# Computed distance to the site's neighbours and change in volume per atom, point defects in crystals that contain zirconium

Entries: 14 point defects in crystals that contain zirconium. Columns: distance to the site's neighbours and change in volume per atom, as calculated with r2SCAN in the unnamed plane-wave code.

| crystal | crystal structure | defect | mean distance to neighbours (Å) | change in volume (%) |
|---|---|---|---|---|
| ZrZn2 | cubic Laves | In-doped, cell of 24 atoms | 2.70 | 2.21 |
| ZrHfTi2Si4 | P-1 | In-doped, cell of 32 atoms | 2.77 | 2.06 |
| Zr3GeO8 | Cmmm | N-doped, cell of 24 atoms | 2.12 | 1.05 |
| Zr2S | CdI2 type | Se-doped, cell of 27 atoms | 2.66 | 0.96 |
| ZrHfTi4N6 | C2/m | 8.33% C | 2.18 | 0.63 |
| Zr2Fe | I4/mcm | Cu-doped, cell of 24 atoms | 2.78 | 0.63 |
| Ba2ZrTiO6 | Fm-3m | F-doped, cell of 40 atoms | 2.17 | 0.60 |
| ZrHfC2 | R-3m | Y-doped, +1% biaxial strain in the (0001) plane, cell of 32 atoms | 2.43 | 0.53 |
| ZrHfTi2Si8 | Cm | 25% Ta | 2.70 | 0.35 |
| Zr6In2Co | P-62m | 16.7% Mg | 3.13 | -0.12 |
| ZrSe2 | P2_1/c | 6.25% Nb | 2.70 | -0.22 |
| Zr2Hf3N5 | R-3m | Sc-doped, cell of 30 atoms | 2.27 | -0.45 |
| ZrTe | WC type | Ti-doped, cell of 36 atoms | 2.87 | -0.58 |
| Zr5Ga2C3 | R-3m | Ti-doped, cell of 30 atoms | 2.33 | -1.26 |

Zr6In2Co with 16.7% Mg has the largest distance to the site's neighbours (3.13 Å), N-doped Zr3GeO8 the smallest (2.12 Å). In this set, the distance to the site's neighbours does not follow the change in volume per atom in any clear way.